We calculate the maximum zone-centre phonon frequency without LO shift and elastic constant C12 of 9 crystals that contain iron with MACE-MPA-0 in MACE 0.3.16, and the following table reports the results.

```
crystal                max. phonon at Γ, no LO shift (cm⁻¹)  C12 (GPa)
FeSiAs (half-Heusler)                                191.44        100
FeAuIr6 (P4/mmm)                                     194.83        240
MnFePd9Pt (P3m1)                                     211.43        119
Mn2CdFe4Sn (R-3m)                                    224.08         84
FeCoNi2 (R3m)                                        240.82        147
Fe6CoPt5 (P4/mmm)                                    241.17        167
FeCo2Ni4Pd (P-4m2)                                   241.44        149
LiFeO2 (R3m)                                         511.51        110
Ba2NbFeO6 (P4/mmm)                                   636.97         92
```

The elastic constant C12 spans a range from 84 GPa for Mn2CdFe4Sn to 240 GPa for FeAuIr6. We find no clear connection between the elastic constant C12 and the maximum zone-centre phonon frequency without LO shift of these crystals.